# Crystals that contain molybdenum: formation energy, mean nearest-neighbour distance and density

The formation energy, mean nearest-neighbour distance and density of 10 crystals that contain molybdenum in this table come from MACE-MPA-0 calculations in MACE 0.3.16. Mean atomic mass is fixed by the formula, so it is not a result of these calculations.

```
crystal   structure  formation energy (eV/atom)  mean atomic mass (u)  mean nearest-neighbour distance (Å)  density (g/cm³)
V2WMo2C5       R-3m                      -0.057                 53.77                               2.1269            8.999
HfMoN2        P-3m1                      -0.807                 75.61                               2.2461           11.143
Mo6As5P       P-62m                      -0.278                 81.77                               2.4962            8.709
Nb3MoSi4         Pm                      -0.476                 60.88                               2.4971            6.708
MoSnSe4        Imma                      -0.331                 88.42                               2.6082            5.651
NbMoSi4        Cmme                      -0.502                 50.20                               2.6211            5.964
NbMo           Cmme                      -0.055                 94.43                               2.7303            9.288
W5Mo3        P4/mmm                      -0.001                150.88                               2.7417           15.771
W7Mo          Im-3m                      -0.001                172.85                               2.7473           17.982
RuMo           R-3m                       0.139                 98.51                               2.7537           10.955
```

W7Mo has the highest density in the table, 17.982 g/cm³, and MoSnSe4 the lowest, 5.651 g/cm³. Where the density is higher, the mean atomic mass is usually higher too. Compare V2WMo2C5 and MoSnSe4: the density is higher for V2WMo2C5 (8.999 g/cm³, against 5.651 g/cm³), but the mean atomic mass is lower (53.77 u, against 88.42 u). Although the atoms of MoSnSe4 are heavier than those of V2WMo2C5, MoSnSe4 is less dense. The reason is volume per atom: 26.0 Å³ for MoSnSe4, 9.9 Å³ for V2WMo2C5. 3 crystals here contain tungsten. Their density averages 14.251 g/cm³, against 8.345 g/cm³ for the others.